**Table of band gaps for crystals of space group I-4**

None of the numbers below were measured. The band gaps of these 7 crystals of space group I-4 were calculated with r2SCAN+D3(BJ) in GPAW. For the geometry, an earlier relaxation with PBEsol was used. Unlike the other properties, the mean atomic mass needs no calculation beyond simple arithmetic, since it comes straight from the formula.

\begin{tabular}{lrr}
\hline
crystal & mean atomic mass (u) & band gap (eV) \\
\hline
InTlTe5 & 136.7 & 0.5 \\
Ga5Sb4As & 91.1 & 0.6 \\
Ga5Sb4P & 86.7 & 0.8 \\
AlGaHgS4 & 60.8 & 2.4 \\
AlAsO4 & 27.7 & 5.2 \\
AlPO4 & 20.3 & 6.4 \\
AlNO4 & 17.5 & 6.7 \\
\hline
\end{tabular}

Of all the crystals here, AlNO4 has the largest band gap (6.7 eV) and InTlTe5 the smallest (0.5 eV). Rank the crystals by band gap, turn the list upside down, and you have their ranking by mean atomic mass.